For 10 films with (010) faces, we calculated the surface energy and mean nearest-neighbour distance with PET-MAD-S 1.6 as implemented in UPET.

| crystal | crystal structure | film | surface energy (J/m²) | mean nearest-neighbour distance (Å) |
|---|---|---|---|---|
| AgW3(010) | Cmmm | 4.4 Å | 2.53 | 2.6257 |
| RhSi(010) | P2_1/c | 6.9 Å | 1.87 | 2.3585 |
| Y2O3(010) | Pbcn | 11.6 Å | 1.68 | 2.2023 |
| PtSi(010) | Pnma | 9.0 Å | 1.60 | 2.3819 |
| HfTiW2O8(010) | Cmmm | 6.9 Å | 1.08 | 1.9428 |
| Al4AsP3(010) | Cm | 9.8 Å | 0.95 | 2.3523 |
| Ca2ZnAg(010) | Amm2 | 6.1 Å | 0.75 | 2.8748 |
| Mg3ZnIn2(010) | P-62m | 5.0 Å | 0.65 | 2.9423 |
| Pb3TeSe2(010) | C2/m | 6.7 Å | 0.52 | 2.9741 |
| BaCl2(010) | Pnma | 7.0 Å | 0.36 | 3.0223 |

A larger mean nearest-neighbour distance generally goes with a lower surface energy, although not in every case. A departure from this pattern appears for AgW3(010) and HfTiW2O8(010). The mean nearest-neighbour distance is larger for AgW3(010) (2.6257 Å) than for HfTiW2O8(010) (1.9428 Å), yet the surface energy is higher for AgW3(010) (2.53 J/m²) than for HfTiW2O8(010) (1.08 J/m²). The largest mean nearest-neighbour distance in the table belongs to BaCl2(010), at 3.0223 Å, and the smallest mean nearest-neighbour distance to HfTiW2O8(010), at 1.9428 Å. The mean nearest-neighbour distance is almost equal for RhSi(010) (2.3585 Å) and Al4AsP3(010) (2.3523 Å), whereas the surface energy is 1.87 J/m² and 0.95 J/m², respectively.